**Crystals that contain tellurium, calculated elastic constant C33, elastic constant C12 and shear modulus**

We ran PET-OMAD-S calculations in UPET for 7 crystals that contain tellurium. The table shows the resulting elastic constant C33, elastic constant C12 and shear modulus. The mean atomic mass follows directly from each formula.

```
crystal,C33 (GPa),C12 (GPa),mean atomic mass (u),shear modulus (GPa)
Na2CdSnTe4 (I-42m),51.53,22.63,98.44,8.60
Cd4Hg4TeSe4S3 (R3m),77.73,42.56,111.98,13.52
ZnCd2HgTe4 (P-4m2),54.77,24.25,125.15,15.09
RbLuTe2 (R-3m),52.19,16.25,128.91,15.12
ZnInSbTe (R3m),84.11,28.33,107.39,22.13
Pb4TeSeS2 (R3m),65.13,25.76,137.44,24.09
Zn7CdTe2S6 (P3m1),119.92,47.98,63.60,26.48
```

The elastic constant C12 ranges from 16.25 GPa for RbLuTe2 to 47.98 GPa for Zn7CdTe2S6. Crystals with a higher elastic constant C12 mostly have a higher elastic constant C33 as well. Na2CdSnTe4 breaks the pattern when set beside RbLuTe2. Its elastic constant C12 is higher (22.63 GPa against 16.25 GPa). Its elastic constant C33, however, is lower (51.53 GPa against 52.19 GPa). 3 crystals in the table contain sulfur. Their mean elastic constant C12 is 38.77 GPa, compared with 22.86 GPa for the remaining ones.